Selected crystals of space group P4/nmm: calculated band gaps

This table contains calculated band gaps for 7 crystals of space group P4/nmm. Method: LDA. Code: ABINIT 10.8.3. Crystal structures were relaxed beforehand with r2SCAN. Mean atomic mass: computed from the formula, independent of the calculations.

```
crystal  band gap (eV)  mean atomic mass (u)
MoO3             0.000                    36
Mg2Ge            0.000                    40
TaCu             0.000                   122
WO3              0.532                    58
ZrTeO            0.575                    78
ZrSeO            0.590                    62
ZrSO             0.723                    46
```

No clear relation between band gap and mean atomic mass appears in this table. In the series ZrSO 0.723 eV, ZrSeO 0.590 eV, ZrTeO 0.575 eV, only one element changes, descending its group, and the band gap falls at every step. For the 3 members that contain zirconium, the mean band gap is 0.629 eV. For all other members it is 0.133 eV.